**Table of formation energy, density and mean nearest-neighbour distance for crystals that contain tungsten**

The table lists formation energy, density and mean nearest-neighbour distance for 11 crystals that contain tungsten, all calculated at the rev-vdW-DF2 level with VASP 6.6.1.

```
crystal            formation energy (eV/atom)  density (g/cm³)  mean nearest-neighbour distance (Å)
NbW (CsCl type)                         -0.06            13.73                                2.791
Pt3WTe8 (Imm2)                          -0.04             9.47                                2.716
CrWTe4 (P-6m2)                          -0.04             8.09                                2.712
W4Te7Se (P3m1)                          -0.10             9.52                                2.707
TiNbW2Se8 (Pmm2)                        -0.72             7.43                                2.552
Nb2W2TeSe4S3 (Cm)                       -0.78             7.24                                2.496
TaW2SnS8 (P3m1)                         -0.77             6.63                                2.476
WMo3Se3S5 (Pm)                          -0.88             6.34                                2.441
TiW3SeS7 (P3m1)                         -0.99             6.76                                2.430
TaW3S8 (Imm2)                           -1.02             7.50                                2.424
WB (I4_1/amd)                           -0.37            15.51                                2.108
```

Broadly, where the mean nearest-neighbour distance is larger, the formation energy is higher too. Compare Nb2W2TeSe4S3 with WB. The mean nearest-neighbour distance of Nb2W2TeSe4S3 is 2.496 Å, that of WB 2.108 Å, and yet the formation energy of Nb2W2TeSe4S3 (-0.78 eV/atom) is lower than that of WB (-0.37 eV/atom). The 5 crystals that contain sulfur have a mean formation energy of -0.89 eV/atom. The others average -0.22 eV/atom.